The following table summarizes the ionisation energy and band gap calculated for 7 films that contain silicon, where every calculation used HSE06@PBE in GPAW 26.7.0. All calculations were carried out on structures that had been relaxed beforehand using PBE.

| crystal | crystal structure | film | ionisation energy (eV) | band gap (eV) |
|---|---|---|---|---|
| SiSnC2(11-20) | R3m | 6.7 Å | 5.4 | 1.08 |
| Si2Ge3Sn(010) | Imm2 | 6.1 Å, H-capped | 4.6 | 1.46 |
| Si4GeSn(100) | Imm2 | 6.0 Å, H-capped | 4.9 | 1.79 |
| SiGe4(001) | C2/m | 5.5 Å, H-capped | 5.6 | 2.75 |
| GeSiC2(110) | I-42d | 6.4 Å, H-capped | 5.5 | 3.51 |
| Si2N2O(110) | Cmc2_1 | 9.4 Å | 7.7 | 5.07 |
| SiO2(001) | P4_12_12 | 7.1 Å | 9.5 | 5.43 |

Among the crystals in the table, SiO2(001) has the largest band gap (5.43 eV), whereas SiSnC2(11-20) has the smallest (1.08 eV). The ionisation energy and the band gap tend to increase together, so that crystals whose ionisation energy is higher mostly show a larger band gap. This trend does not hold for every pair, however. Of SiSnC2(11-20) and Si2Ge3Sn(010), SiSnC2(11-20) has the higher ionisation energy (5.4 eV against 4.6 eV), yet its band gap (1.08 eV) is smaller than that of Si2Ge3Sn(010) (1.46 eV). For the 3 crystals that contain tin, the mean band gap amounts to 1.44 eV, whereas the other crystals have a mean of 4.19 eV.